**Results for crystals of space group P312: maximum atomic spin moment and lattice parameter c**

This table collects the maximum atomic spin moment and lattice parameter c of 6 crystals of space group P312. The values come from r2SCAN+rVV10 calculations carried out in the unnamed plane-wave code.

| crystal | max. spin moment of an atom (μB) | c (Å) |
|---|---|---|
| KMnCuCl6 | 3.88 | 6.73 |
| KLiMnCl6 | 2.98 | 6.73 |
| KNaMnCl6 | 2.98 | 6.33 |
| KMnAgCl6 | 3.06 | 6.29 |
| SrMnTeO6 | 2.63 | 5.38 |
| SrMnWO6 | 2.64 | 5.32 |

Where the maximum atomic spin moment is larger, the lattice parameter c is mostly larger too. The trend does not hold for KMnAgCl6 against KLiMnCl6. Although KMnAgCl6 has a larger maximum atomic spin moment, 3.06 μB compared with 2.98 μB, its lattice parameter c of 6.29 Å is smaller than the 6.73 Å of KLiMnCl6. It should be kept in mind that such calculations do not establish whether these crystals can all be made. Some exist only on paper.